For 6 crystals of space group P1 that contain nitrogen, the effective hole mass, lattice parameter b and lattice parameter c were calculated in SIESTA 5.4.2 with PBE. The results are tabulated here.

| crystal | hole mass (mₑ) | b (Å) | c (Å) |
|---|---|---|---|
| Zn4SiGe2SnN8 | 0.5 | 5.58 | 6.56 |
| Mg3CdSi2Ge2N8 | 1.2 | 5.50 | 6.70 |
| Mg3ZnSi2Ge2N8 | 1.6 | 5.44 | 6.59 |
| Mg4Zr2SiSnN8 | 2.2 | 5.94 | 6.93 |
| Mg4Hf2SiSnN8 | 2.2 | 5.91 | 6.92 |
| MgSiGeSnN4 | 2.5 | 5.52 | 6.95 |

- For MgSiGeSnN4 the lattice parameter c is 6.95 Å, the largest lattice parameter c listed. For Zn4SiGe2SnN8 it is 6.56 Å, the smallest lattice parameter c listed.
- Where the lattice parameter c is larger, the effective hole mass is usually larger too.
- Mg3CdSi2Ge2N8 has a larger lattice parameter c than Mg3ZnSi2Ge2N8 (6.70 Å against 6.59 Å). Its effective hole mass is nevertheless smaller: 1.2 mₑ against 1.6 mₑ.